Here are 6 crystals that contain lanthanum, each with its formation energy and elastic constant C12 as calculated with MACE-MPA-0+D3(BJ) in MACE.

```
crystal                    formation energy (eV/atom)  C12 (GPa)
NaLaAu4O8 (I-4)                                −1.123      53.58
La2GeBr2 (R-3m)                                −1.683      20.88
La2GeCl2 (R-3m)                                −1.820      28.16
LaGaO3 (cubic perovskite)                      −2.895     133.46
La5YO9 (P3m1)                                  −3.680     125.60
La2LuYO6 (P3m1)                                −3.696     148.66
```

The formation energy mostly goes down as the elastic constant C12 goes up. Compare NaLaAu4O8 and La2GeBr2. The elastic constant C12 is 53.58 GPa for NaLaAu4O8 and 20.88 GPa for La2GeBr2, so NaLaAu4O8 has the higher elastic constant C12. Still, its formation energy of −1.123 eV/atom is higher than the −1.683 eV/atom of La2GeBr2. NaLaAu4O8 has the highest formation energy in the table, at −1.123 eV/atom. La2LuYO6 has the lowest formation energy, at −3.696 eV/atom.